Sheets that contain bismuth: energy above the bulk, layer spacing and band gap from calculations

Each row is one of 12 sheets that contain bismuth, and the columns give the energy above the bulk, layer spacing and band gap. The numbers are calculated, using PBE+D3(BJ) as implemented in VASP.

<table>
<tr><th>crystal</th><th>form</th><th>energy above the bulk (J/m²)</th><th>layer spacing (Å)</th><th>band gap (eV)</th></tr>
<tr><td>NaBiAsBr</td><td>3 layers</td><td>1.465</td><td>7.596</td><td>0.000</td></tr>
<tr><td>NbBiC2</td><td>4 layers</td><td>0.643</td><td>7.131</td><td>0.000</td></tr>
<tr><td>AuBiAsCl</td><td>3 layers</td><td>0.574</td><td>7.801</td><td>0.000</td></tr>
<tr><td>Bi2Te3</td><td>2 layers</td><td>0.459</td><td>10.165</td><td>0.561</td></tr>
<tr><td>MnBi2Te4</td><td>2 layers</td><td>0.449</td><td>13.492</td><td>0.462</td></tr>
<tr><td>In2BiSbTe6</td><td>2 layers</td><td>0.444</td><td>9.917</td><td>0.000</td></tr>
<tr><td>BiTeCl</td><td>4 layers</td><td>0.420</td><td>6.259</td><td>0.000</td></tr>
<tr><td>Bi3SbTe3S3</td><td>2 layers</td><td>0.411</td><td>9.757</td><td>0.483</td></tr>
<tr><td>ScBi2SbTe4Se2</td><td>2 layers</td><td>0.409</td><td>9.924</td><td>0.744</td></tr>
<tr><td>Bi3Se4</td><td>2 layers</td><td>0.404</td><td>12.475</td><td>0.000</td></tr>
<tr><td>Ga2BiSbTe6</td><td>2 layers</td><td>0.362</td><td>10.902</td><td>0.273</td></tr>
<tr><td>BiAsN2F2</td><td>2 layers</td><td>0.330</td><td>6.152</td><td>2.281</td></tr>
</table>

In this table there is no clear connection between the energy above the bulk and the layer spacing. MnBi2Te4 (0.449 J/m²) and In2BiSbTe6 (0.444 J/m²) are close in energy above the bulk. In layer spacing they are clearly apart, at 13.492 Å and 9.917 Å.

Of all the crystals here, MnBi2Te4 has the largest layer spacing, at 13.492 Å, and BiAsN2F2 has the smallest, at 6.152 Å. Group the crystals into those that contain arsenic, 3 of them, and the others. The mean layer spacing is 7.183 Å for the first group and 10.002 Å for the second.